This table covers 13 crystals that contain selenium. It gives their mean nearest-neighbour distance, Grüneisen parameter and linear thermal expansion coefficient at 300 K, calculated with PET-OMAD-S. The program was UPET. The mean atomic mass is not a calculated result. It follows from the formula.

```
crystal               mean nearest-neighbour distance (Å)  Grüneisen parameter at 300 K  linear thermal expansion at 300 K (×10⁻⁶/K)  mean atomic mass (u)
Zn2SeO (P-4m2)                                      2.129                         0.500                                            4                  56.4
Mg4Te3Se (Cm)                                       2.683                         0.522                                            6                  69.9
AlGaCu2Se4 (I-4)                                    2.395                         0.819                                            7                  67.5
TeSe5 (C2)                                          2.485                         1.255                                           24                  87.1
PdAsSe (P2_13)                                      2.475                         1.284                                            9                  86.8
Na8Se3S (Pm-3m)                                     2.878                         1.483                                           30                  37.7
Tl2Bi2Te3Se (Cm)                                    3.088                         1.543                                           21                 161.1
Na2In2SeS3 (Cm)                                     2.705                         1.585                                           21                  56.3
KNaSe (half-Heusler)                                3.137                         1.674                                           35                  47.0
CaPb3Se4 (Pm-3m)                                    3.029                         1.833                                           19                 122.2
CsBiSe2 (R-3m)                                      3.103                         1.884                                           24                 125.0
Sr4Te3Se (Pm-3m)                                    3.255                         1.904                                           20                 101.5
Mg3PbSe4 (Pm-3m)                                    2.836                         2.218                                           24                  74.5
```

There is a positive tendency. Where the mean nearest-neighbour distance is larger, the Grüneisen parameter is mostly larger too. An exception: KNaSe has a larger mean nearest-neighbour distance than Mg3PbSe4 (3.137 Å against 2.836 Å). Its Grüneisen parameter is smaller all the same (1.674 against 2.218). The tendency also fails for Mg4Te3Se compared with PdAsSe. Mg4Te3Se has the larger mean nearest-neighbour distance (2.683 Å against 2.475 Å). Its Grüneisen parameter is nevertheless smaller (0.522 against 1.284). A close mean nearest-neighbour distance does not imply a close Grüneisen parameter. For Na8Se3S the values are 2.878 Å and 1.483. For Mg3PbSe4 they are 2.836 Å and 2.218.